I computed band gap and static permittivity for 7 crystals of space group I-42m with PBEsol, using the unnamed code. The results are in the table.

| crystal | band gap (eV) | static relative permittivity |
|---|---|---|
| ZnGa2GeN4 | 1.63 | 10.6 |
| Ca2AlAgS4 | 1.94 | 7.5 |
| MgCd3S4 | 1.55 | 8.8 |
| NaMg2AlTe4 | 2.15 | 8.1 |
| Ca2GaAgSe4 | 1.28 | 8.6 |
| BaNa2SiS4 | 2.84 | 10.4 |
| Zn2GaAgS4 | 1.45 | 9.6 |

The static permittivity is highest for ZnGa2GeN4, with 10.6, and lowest for Ca2AlAgS4, with 7.5. The band gap does not track the static permittivity here, as far as I can see. With PBEsol, calculated band gaps usually come out smaller than measured.